Results for iron-doped crystals: density of states near the Fermi level and substitution energy

We calculated density of states near the Fermi level and substitution energy for 6 iron-doped crystals. The runs used LDA in GPAW 26.7.0. Results are in the table.

| crystal | crystal structure | defect | DOS within 0.4 eV of the Fermi level (states/eV per atom) | substitution energy (eV) |
|---|---|---|---|---|
| V3Ir | Pm-3n | Fe-doped, cell of 32 atoms | 0.8 | 0.966 |
| NiSnSb2 | R3m | Fe-doped, cell of 28 atoms | 0.6 | 0.916 |
| Re2B | I4/mcm | Fe-doped, cell of 24 atoms | 0.5 | −0.254 |
| Al6CuAg | P4/mmm | Fe-doped, cell of 32 atoms | 0.4 | −0.332 |
| AlCu | R-3m | Fe-doped, cell of 32 atoms | 0.4 | 0.030 |
| Ga2Cu | P4/mmm | Fe-doped, cell of 24 atoms | 0.3 | −0.333 |

The density of states near the Fermi level of Fe-doped V3Ir is the highest in the set (0.8 states/eV per atom). The density of states near the Fermi level of Fe-doped Ga2Cu is the lowest (0.3 states/eV per atom). The trend is positive. Crystals whose density of states near the Fermi level is higher usually show a higher substitution energy. Compare Fe-doped Re2B and Fe-doped AlCu. Density of states near the Fermi level: 0.5 states/eV per atom and 0.4 states/eV per atom. Substitution energy: −0.254 eV and 0.030 eV. So Fe-doped Re2B has the higher density of states near the Fermi level but the lower substitution energy. Note on defects: neutral charge, with atoms exchanged with the pure elements.